Minimum optical phonon frequency and density of crystals that contain oxygen

Each of the 12 crystals that contain oxygen in the table was calculated with MACE-MPA-0 in MACE, and the columns give the minimum optical phonon frequency and density that came out.

| crystal | min. optical phonon at Γ (cm⁻¹) | density (g/cm³) |
|---|---|---|
| ZnSiO3 (Cm) | 69 | 4.5 |
| SnSiO4 (C222_1) | 53 | 3.3 |
| MgZn2HgO4 (Cm) | 34 | 6.4 |
| Zn3AgSbO6 (R-3c) | −87 | 6.1 |
| W3MoO12 (P4) | −100 | 6.1 |
| BeSO4 (F-43m) | −161 | 1.9 |
| Ba2MoGeO6 (P4/mmm) | −180 | 6.6 |
| LiLaTi2O6 (I-42m) | −189 | 4.8 |
| Sr2LaTiO6 (Fm-3m) | −192 | 4.9 |
| YSc2GaSiO8 (Cm) | −222 | 4.2 |
| ErVO4 (I-4m2) | −400 | 5.7 |
| KVO2 (P4/mmm) | −455 | 3.9 |

The density does not follow the minimum optical phonon frequency in any clear way across these crystals. When reading the phonon frequencies below, treat any negative entry as an imaginary frequency, which tells us that the structure is not stable as it stands.